## Mean nearest-neighbour distance and Young's modulus across crystals that contain platinum

This page lists the mean nearest-neighbour distance and Young's modulus of 9 crystals that contain platinum. I calculated all values with PBEsol in Quantum ESPRESSO.

| crystal | structure | mean nearest-neighbour distance (Å) | Young's modulus (GPa) |
|---|---|---|---|
| Sc3Au2Pt | P-3m1 | 2.86 | 113.30 |
| AuPt3 | Cu3Au type | 2.80 | 180.13 |
| AlPt7 | Fm-3m | 2.75 | 216.45 |
| MgPtSb | half-Heusler | 2.72 | 100.46 |
| Cs2PdPt2S4 | C2/m | 2.62 | 26.90 |
| Ti2Pt2SiGe | P-4m2 | 2.54 | 183.55 |
| PtSi | rock salt | 2.50 | 79.34 |
| Cs2PtH6 | Fm-3m | 1.99 | 14.77 |
| K2PtH6 | Fm-3m | 1.92 | 24.35 |

- I see a general tendency for a larger mean nearest-neighbour distance to go with a higher Young's modulus.
- One exception is Sc3Au2Pt: its mean nearest-neighbour distance is larger than that of AlPt7 (2.86 Å against 2.75 Å), yet its Young's modulus is lower (113.30 GPa against 216.45 GPa).
- Mean nearest-neighbour distance ranges from 1.92 Å for K2PtH6 up to 2.86 Å for Sc3Au2Pt.
- AlPt7 and MgPtSb have nearly the same mean nearest-neighbour distance (2.75 Å and 2.72 Å), but clearly different Young's moduli (216.45 GPa and 100.46 GPa).